So what we're looking at is band gap, density, Poisson's ratio and bulk modulus for 6 crystals of four elements, all calculated with PBE+D3(BJ) in the unnamed code.

```
crystal             band gap (eV)  density (g/cm³)  Poisson's ratio  bulk modulus (GPa)
Re2TeSe2S (P3m1)            0.000             9.77           0.2742                  51
TaWSeS3 (P3m1)              0.000             8.00           0.2392                  61
Nb2Mo2TeSe7 (P3m1)          0.000             6.98           0.2606                  53
LaYI2O2 (Imma)              3.518             5.77           0.2186                  34
GeSnSe2S2 (P3m1)            0.150             5.10           0.2657                  36
Ti4BrN4Cl3 (Fmm2)           0.599             3.53           0.2029                  46
```

Take the 3 crystals that contain sulfur. Their mean band gap is 0.050 eV. For the remaining crystals it's 1.372 eV. Now compare bulk modulus with band gap: crystals with a higher bulk modulus mostly have a smaller band gap. Against the trend, Ti4BrN4Cl3 has a higher bulk modulus than GeSnSe2S2, 46 GPa against 36 GPa, and a band gap that is larger, 0.599 eV against 0.150 eV.